Using SevenNet with SevenNet-0, we computed density, minimum optical phonon frequency and elastic constant C13 for 8 crystals of space group R-3m. The values follow.

<table>
<tr><th>crystal</th><th>density (g/cm³)</th><th>min. optical phonon at Γ (cm⁻¹)</th><th>C13 (GPa)</th></tr>
<tr><td>CaLi4CdGe2</td><td>3.8</td><td>-41.6</td><td>20</td></tr>
<tr><td>LaY4P5</td><td>4.5</td><td>60.8</td><td>62</td></tr>
<tr><td>GaCuF4</td><td>5.1</td><td>-71.2</td><td>89</td></tr>
<tr><td>LiY3Zn2Pd2</td><td>5.7</td><td>47.0</td><td>48</td></tr>
<tr><td>NaAg4P2</td><td>6.3</td><td>46.2</td><td>33</td></tr>
<tr><td>Nb2SiC</td><td>6.5</td><td>149.1</td><td>175</td></tr>
<tr><td>FeNi2Pt</td><td>12.3</td><td>60.4</td><td>143</td></tr>
<tr><td>TiTaW2Mo4</td><td>12.6</td><td>74.5</td><td>216</td></tr>
</table>

- Where the minimum optical phonon frequency is higher, the elastic constant C13 is usually higher too.
- This does not hold for LiY3Zn2Pd2 and GaCuF4. Although LiY3Zn2Pd2 has the higher minimum optical phonon frequency (47.0 cm⁻¹ against -71.2 cm⁻¹), its elastic constant C13 of 48 GPa is lower than the 89 GPa of GaCuF4.
- Although LaY4P5 and FeNi2Pt nearly match in minimum optical phonon frequency (60.8 cm⁻¹ against 60.4 cm⁻¹), their elastic constants C13 are clearly apart, 62 GPa against 143 GPa.

Negative frequencies in the table denote imaginary modes, so the structure is not stable in this form.